### Calculated electron–phonon coupling constant, mean nearest-neighbour distance and phonon-limited resistivity at 300 K of crystals of space group P4/nmm

The table that follows gathers 11 crystals of space group P4/nmm together with their electron–phonon coupling constant, mean nearest-neighbour distance and phonon-limited resistivity at 300 K. The values are not measured but calculated, with PBEsol as implemented in the unnamed plane-wave code.

```
crystal  electron–phonon coupling λ  mean nearest-neighbour distance (Å)  resistivity from phonons at 300 K (μΩ cm)
NiRu                           0.40                                2.514                                        9.7
ZrAg                           0.27                                2.878                                       14.7
Nb2Pd                          0.53                                2.731                                       21.4
Ti2CN                          0.39                                2.096                                       15.3
ZrCu                           0.38                                2.682                                       16.9
RhRu                           0.54                                2.654                                        8.0
ZrHfN2                         0.70                                2.241                                       12.4
HfTiC2                         0.21                                2.158                                       20.4
ZrAu                           0.25                                2.849                                       13.8
IrRu                           0.53                                2.671                                        7.3
ZrNbC2                         0.77                                2.231                                       32.5
```

I can see no clear relation between electron–phonon coupling constant and mean nearest-neighbour distance in this table. The electron–phonon coupling constant ranges from 0.21 for HfTiC2 to 0.77 for ZrNbC2.